We take 9 crystals of space group P4/nmm that contain bismuth and compare their band gap and lattice parameter a, calculated with r2SCAN using GPAW. The mean atomic mass is not a calculated result. It follows directly from the formula.

```
crystal  mean atomic mass (u)  band gap (eV)  a (Å)
KMgBi                   90.79           1.02   4.90
KMnBi                  101.01           0.93   4.75
CsMnBi                 132.28           0.88   4.89
RbMnBi                 116.46           0.80   4.83
NaMnBi                  95.64           0.78   4.54
InAuBi                 173.59           0.00   4.82
LiLaBi2                140.95           0.00   4.51
MgHgBi                 144.62           0.00   4.70
InBi                   161.90           0.00   4.86
```

Band gap and mean atomic mass roughly move against each other: where the band gap is larger, the mean atomic mass is mostly lower. Compare CsMnBi and NaMnBi. The band gap of CsMnBi is larger (0.88 eV against 0.78 eV), but its mean atomic mass is higher (132.28 u against 95.64 u). Moving down the group, the band gap changes direction along the way: NaMnBi 0.78 eV, KMnBi 0.93 eV, RbMnBi 0.80 eV, CsMnBi 0.88 eV. Averaged over the 4 crystals that contain manganese, the band gap is 0.85 eV, against 0.20 eV for the rest.